The table below lists the band gap and maximum atomic spin moment of 6 crystals with the cubic perovskite structure that contain fluorine. All values were calculated with LDA in GPAW 26.7.0.

| crystal | band gap (eV) | max. spin moment of an atom (μB) |
|---|---|---|
| CsMoF3 | 0.00 | 1.6 |
| CsTiF3 | 0.00 | 1.4 |
| TiClF3 | 0.00 | 0.0 |
| RbNiF3 | 0.96 | 1.4 |
| CsMnF3 | 1.05 | 4.4 |
| RbMnF3 | 2.23 | 4.3 |

A tendency was apparent for the maximum atomic spin moment to be larger in crystals whose band gap was larger. A comparison of RbNiF3 and CsMoF3 gave a contrary result: RbNiF3 had a larger band gap (0.96 eV, against 0.00 eV for CsMoF3), but its maximum atomic spin moment was smaller (1.4 μB, against 1.6 μB). The largest maximum atomic spin moment in the table was found for CsMnF3 (4.4 μB), the smallest for TiClF3 (0.0 μB).